Table: surface energy and mean nearest-neighbour distance of films with (010) faces that contain oxygen

You'll find 16 films with (010) faces that contain oxygen listed below together with their surface energy and mean nearest-neighbour distance, each calculated with PET-OMAD-S using UPET 0.3.1.

| crystal | crystal structure | film | surface energy (J/m²) | mean nearest-neighbour distance (Å) |
|---|---|---|---|---|
| TiWO4(010) | Cmmm | 13.7 Å | 0.920 | 1.9420 |
| MgZn3O4(010) | Amm2 | 7.8 Å | 2.805 | 1.8820 |
| ScOF(010) | P2_1/c | 5.1 Å | 1.983 | 1.9500 |
| Y2Si2O7(010) | P2_1/c | 16.2 Å | 1.069 | 1.7398 |
| LaCO(010) | C2/m | 5.9 Å | 0.696 | 1.9645 |
| GeSe2O6(010) | P2_1/c | 7.0 Å | 0.692 | 1.7414 |
| LaYO3(010) | P2_1/m | 5.7 Å | 1.219 | 2.2176 |
| SnSiO4(010) | Cmmm | 16.1 Å | 1.296 | 1.8436 |
| MgZnO2(010) | C2/m | 6.0 Å | 1.830 | 1.9947 |
| Zr3HfO8(010) | Immm | 6.9 Å | 0.807 | 1.9840 |
| SiO2(010) | Pna2_1 | 14.3 Å | 1.984 | 1.6025 |
| SiGeO4(010) | P2_1/c | 8.6 Å | 1.131 | 1.7660 |
| ZrO2(010) | P2_1/c | 7.8 Å | 2.449 | 2.0182 |
| MgV2O6(010) | C2/m | 3.5 Å | 0.408 | 1.7188 |
| LaTaO4(010) | Cmc2_1 | 22.5 Å | 0.454 | 2.0305 |
| IrWO4(010) | Cmmm | 6.7 Å | 1.072 | 1.9555 |

Of all the crystals here, MgZn3O4(010) has the highest surface energy (2.805 J/m²) and MgV2O6(010) the lowest (0.408 J/m²). The surface energy does not follow the mean nearest-neighbour distance in any clear way in this set. Split the table into the 3 crystals that contain lanthanum and the rest, and the mean surface energy is 0.790 J/m² in the first group and 1.419 J/m² in the second. With a mean nearest-neighbour distance of 1.9500 Å, ScOF(010) is very close to LaCO(010) at 1.9645 Å. Their surface energy is another matter, at 1.983 J/m² and 0.696 J/m² respectively.